# Computed Poisson's ratio, elastic constant C12 and longitudinal speed of sound for crystals of space group P6_3/mmc

Runs in the unnamed plane-wave code with PBEsol gave the Poisson's ratio, elastic constant C12 and longitudinal speed of sound of the 12 crystals of space group P6_3/mmc listed in the table.

```
crystal	Poisson's ratio	C12 (GPa)	longitudinal speed of sound (km/s)
Au	0.43	167.33	3.305
MoN	0.25	220.79	8.630
Zr2HfC	0.25	79.37	5.189
Ti3AlN2	0.21	88.46	8.855
Ta2Al3Ir	0.26	112.67	5.490
Sn	0.27	29.44	3.581
C	0.08	106.83	18.100
MnAl2Si	0.25	139.37	7.981
NbPt3	0.33	197.10	4.833
Ti3GaN2	0.23	89.51	7.999
Ti3InN2	0.23	81.77	7.304
Ta4SiC3	0.26	192.44	6.078
```

Of the crystals in the table, C had the highest longitudinal speed of sound (18.100 km/s) and Au the lowest longitudinal speed of sound (3.305 km/s). Crystals with a higher Poisson's ratio mostly had a lower longitudinal speed of sound. MoN and Ti3InN2 were one exception. Although MoN had the higher Poisson's ratio (0.25, against 0.23 for Ti3InN2), its longitudinal speed of sound of 8.630 km/s was higher than the 7.304 km/s of Ti3InN2. Down the group, step by step, the longitudinal speed of sound went down without exception: Ti3AlN2 8.855 km/s, Ti3GaN2 7.999 km/s, Ti3InN2 7.304 km/s.